Lithium interstitials: calculated defect formation energy, maximum gap near the Fermi level and maximum shift of a host atom

This table gives the defect formation energy, maximum gap near the Fermi level and maximum shift of a host atom for 12 lithium interstitials. The values come from calculations with PBEsol, done in VASP 6.6.1.

| crystal | crystal structure | defect | defect formation energy (eV) | max. gap near the Fermi level (eV) | max. shift of a host atom (Å) |
|---|---|---|---|---|---|
| Se | P3_221 | Li interstitial, cell of 28 atoms | -0.5 | 0.220 | 0.3 |
| NiSi3P4 | Fmm2 | Li interstitial, +0.75% biaxial strain in the (110) plane, cell of 33 atoms | 0.3 | 0.237 | 0.1 |
| YHSe | P-6m2 | Li interstitial, cell of 25 atoms | 0.9 | 1.383 | 0.1 |
| SiO2 | P1 | Li interstitial, cell of 25 atoms | 1.1 | 5.236 | 0.2 |
| Al2Ga3InN6 | P3m1 | Li interstitial, cell of 37 atoms | 1.5 | 1.002 | 0.1 |
| Zr3HfO8 | Pmm2 | Li interstitial, cell of 25 atoms | 1.7 | 3.568 | 0.2 |
| SiGeSnN4 | Cc | Li interstitial, cell of 29 atoms | 1.7 | 1.476 | 0.2 |
| Si7SnC8 | Pm | Li interstitial, cell of 33 atoms | 2.1 | 1.263 | 0.1 |
| Sr2ZrHfO6 | C2/m | Li interstitial, cell of 31 atoms | 2.2 | 3.905 | 0.4 |
| SiC | P6_3mc | Li interstitial, cell of 33 atoms | 2.3 | 2.009 | 0.1 |
| YClO | P4/nmm | Li interstitial, cell of 25 atoms | 2.4 | 4.323 | 0.2 |
| Al2O3 | R-3c | Li interstitial, cell of 41 atoms | 3.9 | 6.014 | 0.2 |

The defect formation energy of the Li interstitial in Al2O3 is 3.9 eV, the highest in the table. The defect formation energy of the Li interstitial in Se is -0.5 eV, the lowest. As a tendency, the defect formation energy is higher in crystals whose maximum gap near the Fermi level is larger. This does not hold for every pair. Compare the Li interstitial in SiO2 with the Li interstitial in Si7SnC8. The maximum gap near the Fermi level is larger for the Li interstitial in SiO2 (5.236 eV) than for the Li interstitial in Si7SnC8 (1.263 eV). Still, the defect formation energy of the Li interstitial in SiO2 is lower, at 1.1 eV against 2.1 eV. The defect formation energy averages 2.3 eV over the 5 crystals that contain oxygen. Over the rest it averages 1.2 eV. The defects are neutral. Their energies are for atoms exchanged with the pure elements.